### Crystals of two elements and their mean nearest-neighbour distances

This section reports the mean nearest-neighbour distances of 10 crystals of two elements. The values were computed at the PBE+U level using the unnamed code. The mean atomic mass is not a calculated result. It follows directly from the chemical formula.

\begin{tabular}{lrr}
\hline
crystal & mean nearest-neighbour distance (Å) & mean atomic mass (u) \\
\hline
Li2O (Pn-3m) & 1.804 & 10 \\
Na2O (Pn-3m) & 2.185 & 21 \\
TiO2 (P4\_2/nmc) & 1.907 & 27 \\
FeF2 (rutile) & 2.033 & 31 \\
HfO2 (P4\_2/nmc) & 2.069 & 70 \\
ZnSe (zinc blende) & 2.490 & 72 \\
ScCd (CsCl type) & 3.068 & 79 \\
NdS (rock salt) & 2.872 & 88 \\
ZnTe (zinc blende) & 2.683 & 96 \\
LuSc (WC type) & 3.306 & 110 \\
\hline
\end{tabular}

The mean nearest-neighbour distance ranges from 1.804 Å for Li2O to 3.306 Å for LuSc. The mean atomic mass and the mean nearest-neighbour distance tend to increase together. The tendency does not hold for FeF2 and Na2O. Of the two, FeF2 has the higher mean atomic mass, at 31 u compared with 21 u. Its mean nearest-neighbour distance, however, is smaller: 2.033 Å compared with 2.185 Å.